Calculated lattice parameter c, shear modulus, bulk modulus and volume per atom of crystals of space group P1 that contain arsenic

These are calculated values, not measured ones: lattice parameter c, shear modulus, bulk modulus and volume per atom for 9 crystals of space group P1 that contain arsenic, computed with MACE-MPA-0+D3(BJ) using MACE 0.3.16.

```
crystal,c (Å),shear modulus (GPa),bulk modulus (GPa),volume per atom (Å³)
Be2SiGeAsP3,6.32,51,96.46,17.15
Be2SiGeAs2P2,6.39,49,94.75,17.78
Al3Ga2InAs2P4,6.87,40,88.31,21.87
Al5InAs2P4,6.84,40,93.78,21.79
Al5InAs3P3,6.89,38,91.42,22.21
Al4Ga2SbAs3P2,6.93,36,83.23,22.65
Mg3ZnSi4As8,8.20,23,70.37,22.99
Hg2GeSnAsP3,6.96,18,70.52,24.27
Hg2GeSnAs3P,7.12,14,50.34,25.70
```

Mg3ZnSi4As8 has the largest lattice parameter c in the table at 8.20 Å, and Be2SiGeAsP3 the smallest lattice parameter c at 6.32 Å. The lattice parameter c and the bulk modulus tend to move in opposite directions in this table.

An exception to this is Al5InAs3P3 compared with Al3Ga2InAs2P4. Its lattice parameter c is larger (6.89 Å against 6.87 Å), and still its bulk modulus (91.42 GPa) is higher than that of Al3Ga2InAs2P4 (88.31 GPa). Compare Al5InAs3P3 and Hg2GeSnAsP3: almost equal in lattice parameter c (6.89 Å vs. 6.96 Å), yet the bulk modulus differs clearly (91.42 GPa vs. 70.52 GPa).